Crystals that contain aluminium: calculated elastic constant C33, c-axis phonon-limited resistivity at 300 K, Poisson's ratio and electron–phonon coupling constant

For 11 crystals that contain aluminium, the table gives the elastic constant C33, c-axis phonon-limited resistivity at 300 K, Poisson's ratio and electron–phonon coupling constant as we calculate them with PBEsol, using the unnamed code.

```
crystal            C33 (GPa)  c-axis phonon-limited resistivity at 300 K (μΩ cm)  Poisson's ratio  electron–phonon coupling λ
TaAl5CuW (P4/mmm)        298                                               83.32            0.241                       0.371
TiAlMoC (P6_3mc)         314                                               64.08            0.205                       0.301
ZrTa3Al2C2 (P3m1)        315                                               62.28            0.228                       0.299
Ta2Al3Co (R-3m)          353                                               32.23            0.235                       0.380
Al3Ru3W2 (P-6m2)         424                                               31.11            0.359                       1.046
TiTaAlMo (P4mm)          235                                               31.10            0.298                       0.261
Hf2AlN (R-3m)            258                                               22.96            0.250                       0.372
TiAl2Pt (P4/mmm)         179                                               20.03            0.317                       0.292
Al2RuMo5 (P-4m2)         476                                               19.40            0.281                       0.389
NbAl5Co4 (P4/mmm)        270                                               11.83            0.247                       0.121
Al2CuRu (P4/mmm)         255                                               11.19            0.274                       0.300
```

We see electron–phonon coupling constant and elastic constant C33 move together in most rows: a crystal with a larger electron–phonon coupling constant usually has a higher elastic constant C33. The tendency does not hold for Hf2AlN and ZrTa3Al2C2. Although Hf2AlN has the larger electron–phonon coupling constant of the two, 0.372 against 0.299, its elastic constant C33 of 258 GPa is lower than the 315 GPa of ZrTa3Al2C2. TiAl2Pt gives the lowest elastic constant C33 we find in this table, 179 GPa, while Al2RuMo5 gives the highest elastic constant C33, 476 GPa. These calculations leave open whether every crystal here can be made. Some of them exist only on paper.